We compute the Fermi velocity and density of states near the Fermi level of 9 crystals that contain molybdenum with PBE, using GPAW, and collect the results in the table below. A preceding relaxation with LDA provides the crystal structures used here. We obtain the mean atomic mass from the chemical formula, not from the calculations.

```json
[
  {"crystal": "ZrMoCN (P3m1)", "mean Fermi velocity (×10⁵ m/s)": 3.7, "DOS within 0.2 eV of the Fermi level (states/eV per atom)": 0.380, "mean atomic mass (u)": 53},
  {"crystal": "HfMoCO (P3m1)", "mean Fermi velocity (×10⁵ m/s)": 2.4, "DOS within 0.2 eV of the Fermi level (states/eV per atom)": 0.386, "mean atomic mass (u)": 76},
  {"crystal": "MoP (NiAs type)", "mean Fermi velocity (×10⁵ m/s)": 6.1, "DOS within 0.2 eV of the Fermi level (states/eV per atom)": 0.422, "mean atomic mass (u)": 63},
  {"crystal": "HfMoPC (P3m1)", "mean Fermi velocity (×10⁵ m/s)": 3.2, "DOS within 0.2 eV of the Fermi level (states/eV per atom)": 0.436, "mean atomic mass (u)": 79},
  {"crystal": "MoN (NiAs type)", "mean Fermi velocity (×10⁵ m/s)": 7.1, "DOS within 0.2 eV of the Fermi level (states/eV per atom)": 0.465, "mean atomic mass (u)": 55},
  {"crystal": "HfMoAsC (P3m1)", "mean Fermi velocity (×10⁵ m/s)": 3.3, "DOS within 0.2 eV of the Fermi level (states/eV per atom)": 0.468, "mean atomic mass (u)": 90},
  {"crystal": "MoAs (NiAs type)", "mean Fermi velocity (×10⁵ m/s)": 5.3, "DOS within 0.2 eV of the Fermi level (states/eV per atom)": 0.498, "mean atomic mass (u)": 85},
  {"crystal": "IrMo2 (fluorite)", "mean Fermi velocity (×10⁵ m/s)": 3.8, "DOS within 0.2 eV of the Fermi level (states/eV per atom)": 0.964, "mean atomic mass (u)": 128},
  {"crystal": "CoMo2 (fluorite)", "mean Fermi velocity (×10⁵ m/s)": 3.4, "DOS within 0.2 eV of the Fermi level (states/eV per atom)": 1.254, "mean atomic mass (u)": 84}
]
```

A higher density of states near the Fermi level mostly goes with a higher mean atomic mass in this set. One exception is MoN: its density of states near the Fermi level is higher than that of HfMoCO (0.465 states/eV per atom against 0.386 states/eV per atom), yet its mean atomic mass is lower (55 u against 76 u). Although the density of states near the Fermi level of MoN (0.465 states/eV per atom) is close to that of HfMoAsC (0.468 states/eV per atom), their mean atomic mass differs clearly, at 55 u and 90 u. Of all entries, CoMo2 shows the highest density of states near the Fermi level, at 1.254 states/eV per atom, while ZrMoCN shows the lowest density of states near the Fermi level, at 0.380 states/eV per atom.